Table of volume per atom and density for crystals of the WC type

The following table covers 6 crystals of the WC type. The volume per atom and density given there were calculated in VASP 6.6.1 with PBEsol.

| crystal | volume per atom (Å³) | density (g/cm³) |
|---|---|---|
| MnZn | 12.3 | 8.1 |
| SrTe | 36.6 | 4.9 |
| SrCa | 46.6 | 2.3 |
| TaAs | 17.1 | 12.4 |
| GaAs | 19.5 | 6.1 |
| HfS | 16.6 | 10.5 |

There is a general tendency for the density to be lower where the volume per atom is larger. This does not hold for TaAs and MnZn. The volume per atom of TaAs is larger, at 17.1 Å³ against 12.3 Å³, but its density is higher, at 12.4 g/cm³ against 8.1 g/cm³. The explanation for TaAs being denser than MnZn, despite its larger volume per atom, is the average atomic mass: 127.94 u for TaAs and 60.16 u for MnZn.